## Values of mean nearest-neighbour distance and density of states near the Fermi level for crystals of space group R3m

Listed below are 11 crystals of space group R3m with their mean nearest-neighbour distance and density of states near the Fermi level. All values were computed with HSE06 using the unnamed code.

```
crystal    mean nearest-neighbour distance (Å)  DOS within 0.2 eV of the Fermi level (states/eV per atom)
TaNbCN                                   2.178                                                       0.22
BaNiCu2                                  2.592                                                       0.40
Sr2CdPt                                  3.023                                                       0.52
In5As2PN2                                2.356                                                       0.08
ZrHfCN                                   2.293                                                       0.20
AlGa4Sb4N                                2.440                                                       0.08
Sr2HgPt                                  3.024                                                       0.51
Nb2GaC                                   2.333                                                       0.33
Hf2InC                                   2.483                                                       0.18
Sr2LiPt                                  2.892                                                       0.56
Sr2ZnPt                                  2.909                                                       0.45
```

A larger mean nearest-neighbour distance mostly goes with a higher density of states near the Fermi level in these crystals. A deviation: AlGa4Sb4N has mean nearest-neighbour distance 2.440 Å and density of states near the Fermi level 0.08 states/eV per atom, while TaNbCN has mean nearest-neighbour distance 2.178 Å and density of states near the Fermi level 0.22 states/eV per atom. Although the mean nearest-neighbour distance of AlGa4Sb4N is larger, its density of states near the Fermi level is lower. In5As2PN2 (mean nearest-neighbour distance 2.356 Å) and Nb2GaC (mean nearest-neighbour distance 2.333 Å) are nearly equal in mean nearest-neighbour distance but not in density of states near the Fermi level, which is 0.08 states/eV per atom for In5As2PN2 and 0.33 states/eV per atom for Nb2GaC.